Values for volume per atom, density and formation energy of 10 crystals that contain phosphorus come from PBEsol calculations run in VASP 6.6.1.

\begin{tabular}{lrrrr}
\hline
crystal & structure & volume per atom (Å³) & density (g/cm³) & formation energy (eV/atom) \\
\hline
Mo3P2C & R32 & 12.85 & 7.791 & -0.40 \\
Nb4BP2N & P-3m1 & 13.45 & 7.075 & -0.99 \\
Al5Ga5P2C6 & P3m1 & 13.53 & 4.211 & 0.17 \\
B3Sb2P & P3m1 & 15.78 & 5.385 & 0.24 \\
Al3P2N & I-4m2 & 16.43 & 2.643 & -0.66 \\
Al2InBSb2AsP & Pm & 23.54 & 4.665 & 0.03 \\
Al6Sb3As2P & Pmm2 & 25.46 & 3.847 & -0.26 \\
InPSe2S2 & C2 & 25.60 & 3.977 & -0.31 \\
LiZnPTe2Se2 & C2 & 27.08 & 4.524 & -0.33 \\
MgZnPI & Pc & 27.39 & 3.753 & -0.49 \\
\hline
\end{tabular}

- At 0.24 eV/atom, the formation energy of B3Sb2P is the highest here. The formation energy of Nb4BP2N, -0.99 eV/atom, is the lowest.
- The density says little about the formation energy here.
- Mean formation energy: 0.00 eV/atom for the 3 crystals that contain antimony, -0.43 eV/atom for the others.